# Crystals that contain germanium and their calculated densities of states near the Fermi level

The following table presents calculated values of the densities of states near the Fermi level for 14 crystals that contain germanium. The calculations were performed in FLEUR MaX-R8.1 with LDA. The crystal structures used in these calculations had previously been relaxed with r2SCAN. The column for the mean atomic mass is derived from the formula of each crystal rather than from the calculations.

| crystal | structure | DOS within 0.2 eV of the Fermi level (states/eV per atom) | mean atomic mass (u) |
|---|---|---|---|
| SiGe2C | P-4m2 | 0.061 | 46.34 |
| AlNi4Ge3 | Im-3m | 0.433 | 59.96 |
| LiInGe | half-Heusler | 0.046 | 64.80 |
| Ni3PtSi3Ge | Pm | 0.301 | 66.01 |
| Ti3Nb3SiGe2 | P-62m | 0.786 | 66.18 |
| Ga3Ge2 | P4/mbm | 0.457 | 70.89 |
| NbGe2 | P6_222 | 0.414 | 79.39 |
| W2Si3Ge | Amm2 | 0.116 | 87.43 |
| RhGe | zinc blende | 0.397 | 87.77 |
| BaGe2 | CdI2 type | 0.141 | 94.20 |
| WSiGe | Fdd2 | 0.389 | 94.85 |
| Pd2Pt2Si3Ge | Pm | 0.258 | 94.99 |
| GeSn | P-3m1 | 0.054 | 95.67 |
| W2Ge3 | I4/mmm | 0.521 | 117.11 |

The density of states near the Fermi level ranges from 0.046 states/eV per atom for LiInGe to 0.786 states/eV per atom for Ti3Nb3SiGe2. No clear connection between the mean atomic mass and the density of states near the Fermi level can be discerned in these data. In mean atomic mass, WSiGe and GeSn are almost equal, at 94.85 u and 95.67 u. In density of states near the Fermi level, by contrast, they differ distinctly, at 0.389 states/eV per atom and 0.054 states/eV per atom.